The table lists the maximum zone-centre phonon frequency without LO shift, volume per atom and density of 7 crystals that contain lanthanum, calculated with PET-MAD-S 1.6 in UPET 0.3.1.

| crystal | structure | max. phonon at Γ, no LO shift (cm⁻¹) | volume per atom (Å³) | density (g/cm³) |
|---|---|---|---|---|
| Ba2LaTaO6 | C2/m | 767 | 16.16 | 7.10 |
| LaScF6 | P2/m | 509 | 14.80 | 4.18 |
| LaZn3As2P | P-6m2 | 367 | 27.96 | 4.38 |
| LaCuAsCl | R3m | 318 | 33.32 | 3.90 |
| BaLi4La | F-43m | 295 | 30.09 | 2.80 |
| La5Sn3 | P6_3/mcm | 131 | 34.42 | 6.34 |
| La5In3 | P6_3/mcm | 117 | 34.15 | 6.32 |

As a rule, a larger volume per atom goes with a lower maximum zone-centre phonon frequency without LO shift, though not in every case. Compare Ba2LaTaO6 (volume per atom 16.16 Å³, maximum zone-centre phonon frequency without LO shift 767 cm⁻¹) with LaScF6 (volume per atom 14.80 Å³, maximum zone-centre phonon frequency without LO shift 509 cm⁻¹). The volume per atom is larger for Ba2LaTaO6, but the maximum zone-centre phonon frequency without LO shift is higher, contrary to the tendency. Ba2LaTaO6 has the highest maximum zone-centre phonon frequency without LO shift in the table (767 cm⁻¹). The lowest maximum zone-centre phonon frequency without LO shift is found for La5In3 (117 cm⁻¹).